# Crystals that contain silicon compared by effective electron mass and minimum direct gap

Using VASP and r2SCAN, I worked out the effective electron mass and minimum direct gap of 12 crystals that contain silicon. The results are gathered in the table. All structures were first relaxed with PBE, and the calculations start from those. The mean atomic mass is not a result of the calculations. I read it off the formula.

```
crystal,electron mass (mₑ),minimum direct gap (eV),mean atomic mass (u)
SiO2 (C2),0.58,6.40,20.0
Li2Si2O5 (Ccc2),0.55,5.86,16.7
LuAlSi2O7 (C2/m),0.47,5.53,33.6
YAlSi2O7 (C2),0.50,5.49,25.8
ZrSiGeO6 (P2),0.76,5.05,32.0
SnSiO4 (Cc),0.74,3.48,35.1
RbInSiO4 (P6_3),0.48,3.42,41.8
SnSiO4 (P-6m2),0.56,3.32,35.1
SiPb2O4 (I4/mmm),0.34,2.56,72.4
SiGe5N8 (R-3m),0.40,2.55,35.9
Si5Ge7 (P3m1),0.29,0.84,54.1
HfSi4Ge6Sn (C222),0.23,0.46,70.4
```

- The largest effective electron mass in the table belongs to ZrSiGeO6, at 0.76 mₑ, and the smallest to HfSi4Ge6Sn, at 0.23 mₑ.
- I see a general tendency for the effective electron mass to be smaller when the mean atomic mass is higher. It is a tendency, not a law.
- SnSiO4 (Cc) and YAlSi2O7 break the pattern. With 35.1 u, SnSiO4 (Cc) has the higher mean atomic mass (against 25.8 u for YAlSi2O7), while its effective electron mass of 0.74 mₑ is larger than the 0.50 mₑ of YAlSi2O7.
- ZrSiGeO6 and Li2Si2O5 also go against the trend. With 32.0 u, the mean atomic mass of ZrSiGeO6 is higher than the 16.7 u of Li2Si2O5, but its effective electron mass is larger, at 0.76 mₑ compared with 0.55 mₑ.
- Splitting the table in two, I get a mean effective electron mass of 0.55 mₑ for the 9 crystals that contain oxygen and of 0.31 mₑ for the rest.